### Calculated maximum zone-centre phonon frequency without LO shift, density of states near the Fermi level and minimum optical phonon frequency, crystals that contain carbon

The table lists maximum zone-centre phonon frequency without LO shift, density of states near the Fermi level and minimum optical phonon frequency for 7 crystals that contain carbon. We compute all values with LDA in SIESTA.

```json
[
  {"crystal": "InC (wurtzite)", "max. phonon at Γ, no LO shift (cm⁻¹)": 583, "DOS within 0.2 eV of the Fermi level (states/eV per atom)": 0.6, "min. optical phonon at Γ (cm⁻¹)": 78.71},
  {"crystal": "Hf3AlC (Pm-3m)", "max. phonon at Γ, no LO shift (cm⁻¹)": 653, "DOS within 0.2 eV of the Fermi level (states/eV per atom)": 0.5, "min. optical phonon at Γ (cm⁻¹)": 134.37},
  {"crystal": "TaC (P6_3/mmc)", "max. phonon at Γ, no LO shift (cm⁻¹)": 731, "DOS within 0.2 eV of the Fermi level (states/eV per atom)": 0.4, "min. optical phonon at Γ (cm⁻¹)": 179.20},
  {"crystal": "Nb2AlC (P6_3/mmc)", "max. phonon at Γ, no LO shift (cm⁻¹)": 673, "DOS within 0.2 eV of the Fermi level (states/eV per atom)": 0.4, "min. optical phonon at Γ (cm⁻¹)": 85.73},
  {"crystal": "Ti2AlC (P6_3/mmc)", "max. phonon at Γ, no LO shift (cm⁻¹)": 680, "DOS within 0.2 eV of the Fermi level (states/eV per atom)": 0.3, "min. optical phonon at Γ (cm⁻¹)": 101.31},
  {"crystal": "HfWC2 (R-3m)", "max. phonon at Γ, no LO shift (cm⁻¹)": 725, "DOS within 0.2 eV of the Fermi level (states/eV per atom)": 0.3, "min. optical phonon at Γ (cm⁻¹)": 102.99},
  {"crystal": "Si3C (P3m1)", "max. phonon at Γ, no LO shift (cm⁻¹)": 724, "DOS within 0.2 eV of the Fermi level (states/eV per atom)": 0.2, "min. optical phonon at Γ (cm⁻¹)": 135.49}
]
```

Among these crystals, InC shows the highest density of states near the Fermi level (0.6 states/eV per atom), while Si3C shows the lowest (0.2 states/eV per atom). The table shows the maximum zone-centre phonon frequency without LO shift mostly running against the density of states near the Fermi level: higher density of states near the Fermi level, lower maximum zone-centre phonon frequency without LO shift. Compare TaC with Ti2AlC: the density of states near the Fermi level of TaC is higher (0.4 states/eV per atom against 0.3 states/eV per atom), and still its maximum zone-centre phonon frequency without LO shift is higher, at 731 cm⁻¹ against 680 cm⁻¹.